## Crystals that contain cobalt: calculated Fermi velocity, mean nearest-neighbour distance and density of states near the Fermi level

Calculated Fermi velocity, mean nearest-neighbour distance and density of states near the Fermi level of 9 crystals that contain cobalt are collected in the table. All values were obtained with revPBE in GPAW 26.7.0.

<table>
<tr><th>crystal</th><th>structure</th><th>mean Fermi velocity (×10⁵ m/s)</th><th>mean nearest-neighbour distance (Å)</th><th>DOS within 0.2 eV of the Fermi level (states/eV per atom)</th></tr>
<tr><td>CoNi2Sn</td><td>F-43m</td><td>2.137</td><td>2.589</td><td>1.5</td></tr>
<tr><td>GaCo</td><td>CsCl type</td><td>2.450</td><td>2.517</td><td>0.6</td></tr>
<tr><td>MgFeCo2</td><td>Heusler</td><td>2.526</td><td>2.542</td><td>0.8</td></tr>
<tr><td>CdFeCo2</td><td>Heusler</td><td>2.699</td><td>2.602</td><td>1.0</td></tr>
<tr><td>AlCo</td><td>CsCl type</td><td>2.736</td><td>2.489</td><td>0.4</td></tr>
<tr><td>FeCo</td><td>CsCl type</td><td>3.705</td><td>2.486</td><td>0.7</td></tr>
<tr><td>CoSi</td><td>rock salt</td><td>4.208</td><td>2.348</td><td>0.8</td></tr>
<tr><td>Al2Co</td><td>CdI2 type</td><td>4.746</td><td>2.478</td><td>0.6</td></tr>
<tr><td>CoSi2</td><td>fluorite</td><td>7.239</td><td>2.336</td><td>0.4</td></tr>
</table>

Crystals with a larger mean nearest-neighbour distance tend to have a lower Fermi velocity. Compared with GaCo, CdFeCo2 has a larger mean nearest-neighbour distance (2.602 Å against 2.517 Å) but a higher Fermi velocity (2.699 ×10⁵ m/s against 2.450 ×10⁵ m/s), contrary to the trend. Values of the mean nearest-neighbour distance lie between 2.336 Å, for CoSi2, and 2.602 Å, for CdFeCo2.